### Calculated band gap and ionisation energy for films with (0001) faces

The table lists band gap and ionisation energy for 7 films with (0001) faces, all calculated with PBE+D3(BJ) in VASP 6.6.1. These calculations used structures relaxed previously with PBE.

| crystal | crystal structure | film | band gap (eV) | ionisation energy (eV) |
|---|---|---|---|---|
| InCu3O2(0001) | R-3m | 6.5 Å | 0.924 | 4.725 |
| Ge3N4(0001) | P6_3/m | 7.8 Å | 0.716 | 5.926 |
| SiO2(0001) | P3_221 | 7.4 Å | 3.423 | 8.448 |
| Ga2O3(0001) | R-3c | 6.8 Å | 2.850 | 7.079 |
| GeO2(0001) | P3_221 | 7.7 Å | 2.615 | 8.217 |
| Al2O3(0001) | R-3c | 8.8 Å | 4.652 | 6.565 |
| Na3P(0001) | P6_3/mmc | 8.8 Å | 0.489 | 2.674 |

The ionisation energy ranged from 2.674 eV for Na3P(0001) to 8.448 eV for SiO2(0001). Where the band gap was larger, the ionisation energy was mostly higher too. Against this tendency, Al2O3(0001) had a larger band gap than GeO2(0001) (4.652 eV and 2.615 eV) but a lower ionisation energy (6.565 eV and 8.217 eV).